For 11 crystals that contain zinc, the table gives the mean nearest-neighbour distance and longitudinal speed of sound as calculated with PET-OMAD-S in UPET.

| crystal | structure | mean nearest-neighbour distance (Å) | longitudinal speed of sound (km/s) |
|---|---|---|---|
| Zn3Be2Hg3S8 | P3m1 | 2.28 | 4.34 |
| MgZn2CdSeS3 | Cm | 2.39 | 4.74 |
| MgZnAg6 | P4/mmm | 2.83 | 4.02 |
| Mg2Zn2Te3Se | Fmm2 | 2.57 | 3.77 |
| ZrZnCu2 | Heusler | 2.65 | 4.58 |
| ZnCdSeS | P3m1 | 2.44 | 4.15 |
| ZnCdHgTe3 | P3m1 | 2.72 | 3.06 |
| K4ZnAs2 | R-3m | 2.89 | 3.10 |
| ZnCuAgSnTe4 | Aem2 | 2.60 | 3.32 |
| Li2ZnSnS4 | I-42m | 2.36 | 4.58 |
| MgZnSe2 | P-4m2 | 2.48 | 4.30 |

Most crystals that have a higher longitudinal speed of sound show a smaller mean nearest-neighbour distance. The tendency does not hold for ZrZnCu2 and ZnCdSeS. With 4.58 km/s against 4.15 km/s, ZrZnCu2 has the higher longitudinal speed of sound, yet its mean nearest-neighbour distance (2.65 Å) is larger than that of ZnCdSeS (2.44 Å). We see the same break for MgZn2CdSeS3 compared with Zn3Be2Hg3S8. The longitudinal speed of sound of MgZn2CdSeS3 is higher, at 4.74 km/s against 4.34 km/s for Zn3Be2Hg3S8, while its mean nearest-neighbour distance is larger, at 2.39 Å against 2.28 Å.